**Crystals that contain titanium: volume per atom, density and formation energy**

We calculated the volume per atom, density and formation energy of 18 crystals that contain titanium with PBE+D3(BJ), using VASP 6.6.1, and collected the results in the table. Mean atomic masses were taken from the formulas, not from the calculations.

```
crystal      structure  mean atomic mass (u)  volume per atom (Å³)  density (g/cm³)  formation energy (eV/atom)
TiS3            P2_1/m                  36.0                 17.77              3.4                       -1.14
Ti2NbMoS8        P-6m2                  45.1                 18.06              4.1                       -1.16
ZrHfTi2S8         P2/m                  51.8                 19.89              4.3                       -1.52
TiSn2S6          P-3m1                  53.1                 21.15              4.2                       -0.79
TiNb2Se2S4       P-3m1                  57.8                 19.01              5.0                       -1.13
TiPtS4            P2/m                  61.9                 18.17              5.7                       -0.85
Ti2As3P2Br3         Cm                  62.2                 21.88              4.7                       -0.48
TiCuBi2O6         P4mm                  62.5                 13.26              7.8                       -1.59
Ti2W2SeS7           Cm                  63.9                 18.14              5.9                       -1.01
TiPI              P3m1                  68.6                 22.86              5.0                       -0.72
ZrTi3Te2Se6         Pm                  80.3                 22.73              5.9                       -1.06
TiPdMoSe6           Cm                  80.5                 20.11              6.6                       -0.60
TiSn2Se6          C2/m                  84.3                 23.93              5.9                       -0.56
TiSn3Se8         P-3m1                  86.3                 24.42              5.9                       -0.53
TiTaTe2S2         C2/m                  91.4                 22.37              6.8                       -0.89
TiAlPd4I2         Imm2                  94.3                 19.99              7.8                       -0.53
Hf3TiSe8          C2/m                 101.3                 23.26              7.2                       -1.27
TiSnTe4          P-3m1                 112.8                 27.92              6.7                       -0.37
```

Crystals with a higher density mostly have a higher mean atomic mass as well. TiSn3Se8 and TiCuBi2O6 break the rule: TiCuBi2O6 has a higher density (7.8 g/cm³ against 5.9 g/cm³) and still a lower mean atomic mass (62.5 u against 86.3 u). Although the atoms of TiSn3Se8 are heavier than those of TiCuBi2O6, it is the less dense of the two, because its volume per atom of 24.42 Å³ is larger than the 13.26 Å³ of TiCuBi2O6. The 8 crystals that contain sulfur have a mean density of 4.9 g/cm³, the others one of 6.3 g/cm³.